The table gives the mean nearest-neighbour distance, minimum optical phonon frequency and maximum zone-centre phonon frequency without LO shift of 12 crystals that contain oxygen, all of which I computed at the PET-OMat-S+D3(BJ) level using UPET.

| crystal | structure | mean nearest-neighbour distance (Å) | min. optical phonon at Γ (cm⁻¹) | max. phonon at Γ, no LO shift (cm⁻¹) |
|---|---|---|---|---|
| Lu2Si2O7 | C2/m | 1.738 | 92 | 1093.06 |
| HfSiO4 | Cmmm | 1.851 | 135 | 850.82 |
| Al6MoO12 | R-3 | 1.871 | 209 | 831.86 |
| NbCrO4 | Cmcm | 1.888 | 133 | 892.05 |
| Li3NbO4 | Pnma | 1.895 | 72 | 848.86 |
| TaNb2BiO10 | Amm2 | 1.909 | -39 | 936.71 |
| LuCrO3 | Pnma | 2.031 | 76 | 671.57 |
| ZnCdO2 | P3m1 | 2.034 | 67 | 530.27 |
| WMoO4 | P-6m2 | 2.056 | 22 | 716.09 |
| LiNbO2 | P6_3/mmc | 2.110 | 65 | 698.20 |
| NaRuO2 | R-3m | 2.149 | 181 | 490.61 |
| KLaO2 | R-3m | 2.554 | 91 | 413.35 |

The maximum zone-centre phonon frequency without LO shift ranges from 413.35 cm⁻¹ for KLaO2 to 1093.06 cm⁻¹ for Lu2Si2O7. In general, the mean nearest-neighbour distance is smaller where the maximum zone-centre phonon frequency without LO shift is higher, although the trend is not strict. An exception: TaNb2BiO10 has a higher maximum zone-centre phonon frequency without LO shift than Al6MoO12 (936.71 cm⁻¹ against 831.86 cm⁻¹), yet its mean nearest-neighbour distance of 1.909 Å is larger than the 1.871 Å of Al6MoO12. WMoO4 and LuCrO3 form a further counterexample. Here WMoO4 has the higher maximum zone-centre phonon frequency without LO shift, 716.09 cm⁻¹ compared with 671.57 cm⁻¹ for LuCrO3, whereas its mean nearest-neighbour distance, 2.056 Å, is larger than the 2.031 Å found for LuCrO3. Where a phonon frequency in this table is negative, it represents an imaginary mode. I take this as evidence that the structure is not stable in this form.